### How crystals that contain selenium compare: minimum direct gaps

Here are 15 crystals that contain selenium with their minimum direct gaps. None of these numbers were measured. They come from PBEsol calculations run in GPAW. These calculations start from structures that were already relaxed with LDA. The mean atomic mass is not a calculated result. It follows directly from each formula.

| crystal | structure | minimum direct gap (eV) | mean atomic mass (u) |
|---|---|---|---|
| Bi2Se3 | Pnma | 0.9 | 131 |
| Mg2SeS | P3m1 | 2.7 | 40 |
| Mg3SeS2 | P-3m1 | 2.9 | 36 |
| GaCu2BSe4 | I-4 | 1.0 | 65 |
| ZnCd2Te2Se | Imm2 | 0.6 | 104 |
| Zn2SeS | P3m1 | 1.5 | 60 |
| Pb3TeSeS | P3m1 | 0.3 | 143 |
| K2Pb2Se5 | C2/c | 1.1 | 99 |
| Cd2SeS | P3m1 | 0.6 | 84 |
| Cd2TeSe | P3m1 | 0.2 | 108 |
| Ge2SnTe2Se | P3m1 | 0.3 | 100 |
| Mg3CdSe3S | R3m | 2.1 | 57 |
| K2Sn2Se5 | C2/c | 1.0 | 79 |
| MgHgSe2 | R3m | 0.3 | 96 |
| ZnCd3Te2Se2 | Cmm2 | 0.6 | 102 |

There is a clear trend. A larger minimum direct gap tends to come with a lower mean atomic mass. A few crystals may break it. The tendency does not hold for Bi2Se3 and MgHgSe2. With 0.9 eV against 0.3 eV, Bi2Se3 has the larger minimum direct gap, but with 131 u against 96 u, its mean atomic mass is higher.